## Crystals of space group P4_2/mbc that contain oxygen: maximum atomic spin moments

This table holds calculated maximum atomic spin moments for 10 crystals of space group P4_2/mbc that contain oxygen. The method was r2SCAN, run in VASP. Structural relaxation was done first, with PBE+U, not with the method used for the values here. One column is different: the mean atomic mass is taken from the formula, not from the calculations.

```
crystal  max. spin moment of an atom (μB)  mean atomic mass (u)
CoP2O4                               2.68                  26.4
VGe2O4                               1.06                  37.2
MnAs2O4                              4.51                  38.4
NiAs2O4                              1.68                  38.9
CoAs2O4                              2.70                  39.0
VSn2O4                               1.08                  50.3
FeSb2O4                              3.63                  51.9
NiSb2O4                              1.68                  52.3
CoSb2O4                              2.66                  52.3
CoBi2O4                              2.67                  77.3
```

Knowing the mean atomic mass of a crystal here does not help to guess its maximum atomic spin moment. The maximum atomic spin moment ranges from 1.06 μB for VGe2O4 to 4.51 μB for MnAs2O4.